Calculations with WC in FLEUR MaX-R8.1 give the densities of states near the Fermi level for the 8 crystals that contain niobium in the table below. Before these calculations, the structures were relaxed with a different method, PBEsol. The mean atomic mass column is read off the formula of each crystal and was not calculated.

| crystal | mean atomic mass (u) | DOS within 0.2 eV of the Fermi level (states/eV per atom) |
|---|---|---|
| NbCr2N3 (Immm) | 39.8 | 0.326 |
| Nb2VN3 (Immm) | 46.5 | 0.591 |
| NbN (P-62m) | 53.5 | 0.144 |
| HfNbV2N4 (P-6m2) | 53.7 | 0.268 |
| TiNbCo4 (F-43m) | 62.8 | 1.504 |
| NbNi4 (I4/m) | 65.5 | 1.100 |
| TaNb3As2P2 (Cm) | 83.9 | 0.168 |
| NbWMo2 (Heusler) | 117.2 | 0.493 |

Of all the crystals in the table, TiNbCo4 has the highest density of states near the Fermi level, 1.504 states/eV per atom, and NbN the lowest, 0.144 states/eV per atom. In this table, the density of states near the Fermi level and the mean atomic mass show no clear relation to each other. The 4 crystals that contain nitrogen have a mean density of states near the Fermi level of 0.332 states/eV per atom, the others one of 0.816 states/eV per atom.